Bulk modulus and elastic constant C13: results for crystals that contain bismuth

The table below lists bulk modulus and elastic constant C13 for 9 crystals that contain bismuth, calculated with PBE+D3 in CP2K 2026.2.

| crystal | bulk modulus (GPa) | C13 (GPa) |
|---|---|---|
| LuBiO3 (P3m1) | 129.4 | 99 |
| Lu2BiAs (R-3m) | 68.2 | 50 |
| Ba2Ag2BiP (P-6m2) | 39.1 | 18 |
| AlInBi2 (R3m) | 38.6 | 23 |
| BiTe (P-3m1) | 36.3 | 24 |
| Ca4BiAs (I4mm) | 35.2 | 16 |
| BiSb3S6 (R3m) | 33.0 | 17 |
| Bi2Se3 (R-3m) | 32.4 | 19 |
| BiSbTe2Se (R3m) | 25.6 | 15 |

Bulk modulus and elastic constant C13 tend to rise together: where bulk modulus is higher, elastic constant C13 is usually higher. The tendency does not hold for Ba2Ag2BiP and BiTe. With bulk modulus values of 39.1 GPa and 36.3 GPa, the elastic constant C13 of Ba2Ag2BiP is lower: 18 GPa against 24 GPa.